### Computed densities of states near the Fermi level, crystals of space group R3m

The table below lists the densities of states near the Fermi level of 17 crystals of space group R3m, which I calculated with LDA in SIESTA. Before these calculations I had relaxed all crystal structures with PBE+D3(BJ). The mean atomic mass in the table is not a calculated result. It follows from the formula.

\begin{tabular}{lrr}
\hline
crystal & DOS within 0.2 eV of the Fermi level (states/eV per atom) & mean atomic mass (u) \\
\hline
Mg2HgSnO4 & 0.05 & 54 \\
NbSe2 & 0.89 & 84 \\
Mg2CuHgO4 & 0.25 & 47 \\
Ni2TeS & 0.60 & 69 \\
Ga2TeSe2 & 0.29 & 85 \\
TaReSe2S2 & 0.60 & 98 \\
Nb2SeS3 & 0.89 & 60 \\
AuBiAsBr & 0.13 & 140 \\
TaSe2 & 0.81 & 113 \\
TaAsBr & 0.97 & 112 \\
ScNbPTe2 & 0.69 & 85 \\
Mg2HgGeO4 & 0.26 & 48 \\
NiPtSe2 & 0.58 & 103 \\
GaAsTeSe2 & 0.16 & 86 \\
ReMoSe2S2 & 0.54 & 84 \\
Al2TeSe2 & 0.21 & 68 \\
NbSeS & 0.90 & 68 \\
\hline
\end{tabular}

Of all entries, TaAsBr comes out with the highest density of states near the Fermi level (0.97 states/eV per atom). The lowest density of states near the Fermi level is that of Mg2HgSnO4, at 0.05 states/eV per atom. There is no clear tendency linking mean atomic mass and density of states near the Fermi level among these entries.

These are calculated results only. They do not show whether all the crystals can be made, and some have never existed except on paper.